Below are 12 crystals that contain magnesium with their maximum zone-centre phonon frequency without LO shift, formation energy and minimum optical phonon frequency. The values come from PBE+D3(BJ) calculations in SIESTA 5.4.2.

```
crystal            max. phonon at Γ, no LO shift (cm⁻¹)  formation energy (eV/atom)  min. optical phonon at Γ (cm⁻¹)
Mg3GeO4 (Cmmm)                                   547.77                       −2.28                               67
Mg3SnO4 (Cmmm)                                   550.08                       −2.22                              104
K2MgH2F2 (I4/mmm)                               1101.77                       −1.84                              111
MgCdCl4 (C2/m)                                   307.28                       −1.70                               72
Mg7Se6S (Imm2)                                   366.25                       −1.28                               20
Mg3Zn2Se5 (Immm)                                 288.16                       −0.98                              −35
Mg3Ag2S4 (P-43m)                                 341.91                       −0.92                               57
Mg2AsCl (R3m)                                    326.41                       −0.85                               61
Mg2BiCl (R3m)                                    273.99                       −0.63                               75
MgHgTeSe (R3m)                                   262.36                       −0.55                               17
MgHg3Te2S2 (P3m1)                                344.57                       −0.48                               12
Mg3Ag2Te4 (P-43m)                                271.00                       −0.46                               25
```

On the whole, the maximum zone-centre phonon frequency without LO shift is lower where the formation energy is higher. MgHg3Te2S2 and Mg3Zn2Se5 go against this: MgHg3Te2S2 has the higher formation energy (−0.48 eV/atom against −0.98 eV/atom), yet its maximum zone-centre phonon frequency without LO shift is higher (344.57 cm⁻¹ against 288.16 cm⁻¹).

Averaged over the 3 crystals that contain tellurium, the formation energy is −0.50 eV/atom, against −1.41 eV/atom for the rest. The extremes of formation energy are Mg3Ag2Te4 with −0.46 eV/atom and Mg3GeO4 with −2.28 eV/atom.

Negative values in the phonon table are to be read as imaginary frequencies. Their presence shows that the structure, as given, is unstable.